**Calculated defect formation energy and outward shift of the neighbours of indium vacancies**

The table below lists the defect formation energy and outward shift of the neighbours of 13 indium vacancies. All values were calculated with MACE-MPA-0 in MACE.

| crystal | crystal structure | defect | defect formation energy (eV) | mean outward shift of neighbours (Å) |
|---|---|---|---|---|
| InAlSb2 | P3m1 | In vacancy (site 1 of 3), cell of 35 atoms | 1.23 | −0.40 |
| In3Cu8Sn | R3m | In vacancy (next to 12 Cu, 1 In and 3 Sn), cell of 35 atoms | 0.43 | −0.06 |
| GaInO3 | P6_3/mmc | In vacancy, cell of 29 atoms | 7.89 | 0.25 |
| YScInN3 | Imm2 | In vacancy, cell of 29 atoms | 2.86 | 0.14 |
| In2CdSe4 | P-42m | In vacancy, cell of 27 atoms | 2.70 | −0.76 |
| AlInS3 | R-3 | In vacancy, cell of 29 atoms | 3.63 | −0.01 |
| Li2LuIn | Heusler | In vacancy, cell of 31 atoms | 3.12 | −0.06 |
| GaInS3 | R3c | In vacancy, cell of 29 atoms | 3.72 | −0.07 |
| Sc2GaInO6 | R3 | In vacancy, cell of 39 atoms | 7.18 | 0.18 |
| AlIn2As3 | I-4m2 | In vacancy, cell of 29 atoms | 2.15 | −0.34 |
| Sc3InN4 | Cmmm | In vacancy, cell of 31 atoms | 2.77 | 0.09 |
| ScGaIn2N4 | P3m1 | In vacancy (site 1 of 2), cell of 31 atoms | 4.35 | 0.04 |
| GaIn3Sb2As2 | R3m | In vacancy (next to 3 As and 1 Sb), cell of 31 atoms | 1.59 | −0.28 |

The outward shift of the neighbours is largest for the In vacancy in GaInO3 (0.25 Å) and smallest for the In vacancy in In2CdSe4 (−0.76 Å). In most cases, a higher defect formation energy goes together with a larger outward shift of the neighbours. A comparison of the In vacancy in In2CdSe4 with the In vacancy in In3Cu8Sn runs against this tendency: the In vacancy in In2CdSe4 has a higher defect formation energy (2.70 eV against 0.43 eV), and yet its outward shift of the neighbours, −0.76 Å, is smaller than the −0.06 Å of the In vacancy in In3Cu8Sn. For the 4 crystals that contain scandium, the mean outward shift of the neighbours comes to 0.11 Å. The other crystals give a mean of −0.19 Å.

Defect energies are for neutral defects, with atoms exchanged with the pure elements.